The following entries cover 10 point defects in crystals that contain bismuth. Their distance to the site's neighbours and change in volume per atom are calculated values, obtained with CHGNet 0.3.0 in the chgnet package.

\begin{tabular}{lrrrr}
\hline
crystal & crystal structure & defect & mean distance to neighbours (Å) & change in volume (\%) \\
\hline
AlFeBi2O6 & R3 & Ti-doped, cell of 40 atoms & 2.05 & -1.57 \\
LaFe2BiO6 & R3 & Ni-doped, cell of 30 atoms & 2.07 & -0.84 \\
ScFeBi2O6 & R3 & Mn-doped, cell of 40 atoms & 2.09 & 0.19 \\
In3BiO6 & R3 & Mo-doped, cell of 30 atoms & 2.18 & -0.12 \\
CuBiSeO & P4/nmm & As-doped, cell of 32 atoms & 2.42 & 0.17 \\
Bi2SeO2 & I4/mmm & 5.56\% Pb & 2.49 & 0.52 \\
Sn4Bi2Se7 & C2/m & 25\% Sb & 2.96 & 0.26 \\
BaMg2Bi2 & P-3m1 & 25\% In, +1.5\% biaxial strain in the (0001) plane & 3.06 & 0.98 \\
TlBiS2 & R-3m & 12.5\% P, +1.5\% biaxial strain in the (0001) plane & 3.06 & -0.67 \\
KBiS2 & R-3m & Cl-doped, cell of 28 atoms & 3.19 & 1.25 \\
\hline
\end{tabular}

- A larger change in volume per atom generally goes with a larger distance to the site's neighbours in this table, with some exceptions.
- Compared with TlBiS2 with 12.5% P, Mn-doped ScFeBi2O6 has the larger change in volume per atom (0.19 % against -0.67 %) and yet the smaller distance to the site's neighbours (2.09 Å against 3.06 Å).
- The 3 crystals that contain iron have a mean change in volume per atom of -0.74 %, against 0.34 % for the others.
- In this table the largest change in volume per atom belongs to Cl-doped KBiS2 (1.25 %) and the smallest to Ti-doped AlFeBi2O6 (-1.57 %).